The table gives calculated values for 9 crystals of three elements. It shows the volume per atom and elastic constant C12. We used PBE in the unnamed plane-wave code for all of them.

| crystal | volume per atom (Å³) | C12 (GPa) |
|---|---|---|
| HfVN2 (P-6m2) | 10.232 | 166.1 |
| ZrGeO4 (I4_1/a) | 10.755 | 161.2 |
| TiCo2Sn (Heusler) | 14.122 | 129.2 |
| CoRuSi4 (P4/mmm) | 13.924 | 110.8 |
| HfSiC2 (P3m1) | 13.257 | 92.9 |
| BaCaSi4 (P-3m1) | 23.386 | 46.3 |
| CdSnP2 (I-42d) | 26.188 | 44.2 |
| InBSb2 (R3m) | 26.754 | 33.2 |
| AlGa3P4 (P-4m2) | 20.877 | 26.4 |

In most cases, a larger volume per atom goes with a lower elastic constant C12. There may be exceptions. An exception is TiCo2Sn. Its volume per atom is larger than that of HfSiC2, at 14.122 Å³ against 13.257 Å³. Its elastic constant C12 is higher, though, at 129.2 GPa against 92.9 GPa.

Densities from PBE are usually slightly too low. This is because its volumes are slightly larger than measured.